Let's look at 14 films that contain nickel. We use VASP with PBE to calculate their surface energy and density of states near the Fermi level, and the table sums them up.

| crystal | crystal structure | film | surface energy (J/m²) | DOS within 0.2 eV of the Fermi level (states/eV per atom) |
|---|---|---|---|---|
| VNi4Mo(110) | C2/m | 7.4 Å | 2.78 | 1.089 |
| VNi2(001) | Immm | 11.4 Å | 2.62 | 1.252 |
| Zr2HfAl3Ni3(010) | Amm2 | 11.9 Å | 2.09 | 0.702 |
| NiPt(11-20) | R-3m | 5.4 Å | 2.01 | 1.857 |
| Hf2NiRu(110) | P4/mmm | 4.5 Å | 1.66 | 0.666 |
| CoNiSi4(100) | Pmmn | 7.6 Å | 1.48 | 0.421 |
| LaNiSi2(001) | Cmcm | 4.1 Å | 1.32 | 0.837 |
| MnInNi2(110) | Heusler | 8.6 Å | 1.29 | 0.656 |
| YNi(010) | Pnma | 10.3 Å | 1.27 | 0.721 |
| Ni2Ge3(10-10) | P-3m1 | 10.5 Å | 0.95 | 0.525 |
| LiNiP(100) | P4/nmm | 5.6 Å | 0.88 | 0.427 |
| LaNiBN(001) | P4/nmm | 7.5 Å | 0.84 | 0.620 |
| ZnNiSn2(10-10) | P-3m1 | 14.7 Å | 0.74 | 0.466 |
| SrCoNiAs2(100) | I-4m2 | 4.0 Å | 0.74 | 0.635 |

Of all these crystals, CoNiSi4(100) shows the lowest density of states near the Fermi level at 0.421 states/eV per atom, while NiPt(11-20) reaches 1.857 states/eV per atom, the highest density of states near the Fermi level here. If we compare any two crystals, the one with the higher density of states near the Fermi level most often has the higher surface energy as well. Not every pair follows it. SrCoNiAs2(100) has a density of states near the Fermi level of 0.635 states/eV per atom and CoNiSi4(100) one of 0.421 states/eV per atom, but the surface energy of SrCoNiAs2(100) is 0.74 J/m², which is lower than the 1.48 J/m² of CoNiSi4(100).